This entry recorded the surface energy, density of states near the Fermi level and work function of 15 films that contain sulfur. All values were calculated at the PBE level with GPAW.

| crystal | crystal structure | film | surface energy (J/m²) | DOS within 0.2 eV of the Fermi level (states/eV per atom) | work function (eV) |
|---|---|---|---|---|---|
| Mn2HgS3(100) | Imm2 | 6.1 Å | 0.40 | 0.170 | 4.7 |
| ReMoTe2S2(110) | Imm2 | 15.3 Å | 0.41 | 0.324 | 4.6 |
| CrS2(110) | I-42d | 7.2 Å | 0.01 | 0.330 | 5.7 |
| HfReTe2S2(110) | Imm2 | 15.8 Å | 0.33 | 0.346 | 4.7 |
| GaW4S8(001) | F-43m | 4.9 Å | 0.43 | 0.398 | 4.4 |
| NbPS(001) | Immm | 18.0 Å | 1.18 | 0.427 | 5.1 |
| GaMo4S8(001) | F-43m | 14.7 Å | 0.36 | 0.435 | 5.1 |
| TiS(10-10) | NiAs type | 5.6 Å | 0.87 | 0.621 | 3.9 |
| TiMoCS(11-20) | P-6m2 | 8.0 Å | 1.64 | 0.629 | 4.7 |
| TiCrS2(10-10) | P-3m1 | 11.7 Å | 0.62 | 0.632 | 4.5 |
| LuRuS2(11-20) | R-3m | 5.8 Å | 0.84 | 0.650 | 3.9 |
| TaS(11-20) | WC type | 6.5 Å | 1.10 | 0.717 | 4.0 |
| CoMo2S4(001) | C2/m | 10.8 Å | 1.77 | 0.757 | 5.2 |
| Ti4CS(100) | I-4m2 | 8.9 Å | 1.08 | 0.771 | 3.5 |
| Pd4S(100) | P-42_1c | 5.2 Å | 0.87 | 1.103 | 5.1 |

The work function ranged from 3.5 eV for Ti4CS(100) to 5.7 eV for CrS2(110). Between the work function and the density of states near the Fermi level, the table revealed no consistent tendency. Divided into the 4 crystals that contain titanium and the remaining ones, the table gave mean values of work function of 4.2 eV and 4.8 eV.